Calculations with PBE in VASP gave the density, formation energy and volume per atom shown here for 9 crystals of space group P3m1. Mean atomic masses are taken from the formulas, not from the calculations.

| crystal | density (g/cm³) | formation energy (eV/atom) | volume per atom (Å³) | mean atomic mass (u) |
|---|---|---|---|---|
| CoCu2AuSn4 | 9.063 | -0.0683 | 19.6 | 107.23 |
| AlGa3Bi2As2 | 5.893 | -0.1083 | 28.3 | 100.49 |
| Be2Cd2HgSe5 | 5.624 | -0.4710 | 24.7 | 83.83 |
| Ta2Mo4CN5 | 10.952 | -0.5099 | 10.5 | 68.98 |
| Nb2WCN2 | 10.457 | -0.7768 | 10.8 | 68.28 |
| LaLu2ScO6 | 7.848 | -3.4624 | 13.3 | 62.98 |
| Zn3HgO4 | 6.994 | -1.0824 | 13.7 | 57.59 |
| SiSn3O8 | 2.740 | -1.5602 | 25.9 | 42.68 |
| NaLiS2 | 1.966 | -0.8690 | 19.9 | 23.51 |

The table shows a tendency for the density to be lower in crystals whose volume per atom is larger. An exception is AlGa3Bi2As2: its volume per atom is larger than that of NaLiS2 (28.3 Å³ against 19.9 Å³), but its density is higher (5.893 g/cm³ against 1.966 g/cm³). Density is mean atomic mass over volume per atom. AlGa3Bi2As2 has the larger volume per atom, but its atoms are heavier on average (100.49 u against 23.51 u for NaLiS2), so AlGa3Bi2As2 is denser. Although CoCu2AuSn4 and NaLiS2 are close in volume per atom, at 19.6 Å³ and 19.9 Å³, they differ clearly in density, at 9.063 g/cm³ and 1.966 g/cm³.